Calculated bulk modulus and transverse speed of sound of crystals that contain nitrogen

Listed: 10 crystals that contain nitrogen, with their bulk modulus and transverse speed of sound from r2SCAN calculations in the unnamed code.

| crystal | bulk modulus (GPa) | transverse speed of sound (km/s) |
|---|---|---|
| ThBrN (P4/nmm) | 36.0 | 1.9 |
| Ti3SiN2 (Amm2) | 159.2 | 2.9 |
| GaIn3N4 (P-43m) | 151.8 | 3.1 |
| ScN (zinc blende) | 149.7 | 3.8 |
| ZrHfN2 (P-6m2) | 267.1 | 3.9 |
| Zr3InN4 (Pm-3m) | 224.2 | 4.0 |
| Zr3MoN4 (P-6m2) | 273.4 | 4.1 |
| Ta2WCN2 (P3m1) | 368.5 | 4.1 |
| AlGa5N6 (R3) | 199.5 | 4.5 |
| Zr4C3N (Pm-3m) | 240.3 | 5.2 |

Of all entries, Ta2WCN2 has the highest bulk modulus and ThBrN the lowest: 368.5 GPa and 36.0 GPa. Bulk modulus and transverse speed of sound mostly rise together: a higher bulk modulus usually means a higher transverse speed of sound. ZrHfN2 and AlGa5N6 go against this. ZrHfN2 has the higher bulk modulus (267.1 GPa against 199.5 GPa), yet its transverse speed of sound is lower: 3.9 km/s against 4.5 km/s.